### Table of maximum atomic spin moments for crystals of space group Fm-3m

Listed here are maximum atomic spin moments for 8 crystals of space group Fm-3m. The values were obtained from calculations with r2SCAN in VASP. Structural relaxation had been carried out separately, with PBE+U, prior to these calculations. The mean atomic mass is not a calculated result. It follows directly from the chemical formula.

| crystal | max. spin moment of an atom (μB) | mean atomic mass (u) |
|---|---|---|
| Rb2NiCuF6 | 1.68 | 41 |
| MnNi6O8 | 2.93 | 36 |
| Ni6CuO8 | 1.61 | 36 |
| LiCrTl2F6 | 2.87 | 58 |
| Ba2MnReO6 | 4.47 | 61 |
| K2LiFeF6 | 4.28 | 25 |
| Ba2MnCrO6 | 2.69 | 48 |
| Ba2NiMoO6 | 1.68 | 53 |

The maximum atomic spin moment ranges from 1.61 μB for Ni6CuO8 to 4.47 μB for Ba2MnReO6. The maximum atomic spin moment and the mean atomic mass do not appear to be related in any clear way here. Among the listed crystals, 4 contain nickel. Their mean maximum atomic spin moment is 1.98 μB, compared with 3.58 μB for the rest.